Crystals of four elements compared by Poisson's ratio, bulk modulus and effective electron mass

For 8 crystals of four elements, the table gives the Poisson's ratio, bulk modulus and effective electron mass that PBE calculations in VASP 6.6.1 yield. Some of these crystals exist only on paper, and calculations like these cannot show whether all of them can be made.

| crystal | Poisson's ratio | bulk modulus (GPa) | electron mass (mₑ) |
|---|---|---|---|
| AlGa2InO6 (Cm) | 0.3555 | 135.54 | 0.23 |
| Zn2CdHgS4 (Cm) | 0.3306 | 58.08 | 0.11 |
| In2SiGeO7 (Cm) | 0.3275 | 129.95 | 0.29 |
| Cs2GaAgCl6 (P-3m1) | 0.3130 | 9.65 | 0.73 |
| KLaZr2O6 (P4/mmm) | 0.2730 | 155.35 | 0.61 |
| BaSrZr2O6 (P4/mmm) | 0.2515 | 151.01 | 0.51 |
| Ba2SrHf3O9 (P4/mmm) | 0.2403 | 160.14 | 0.48 |
| SrCaHf2O6 (Cmmm) | 0.2377 | 154.83 | 0.53 |

- In most cases, a crystal with a higher Poisson's ratio shows a lower bulk modulus.
- AlGa2InO6 runs against this tendency: its Poisson's ratio is higher than that of Cs2GaAgCl6 (0.3555 against 0.3130), yet its bulk modulus is higher (135.54 GPa against 9.65 GPa).
- On average, the Poisson's ratio is 0.2432 for the 3 crystals that contain strontium and 0.3199 for the rest.
- With 0.3306 and 0.3275, Zn2CdHgS4 and In2SiGeO7 almost match in Poisson's ratio, yet they reach a bulk modulus of 58.08 GPa and 129.95 GPa.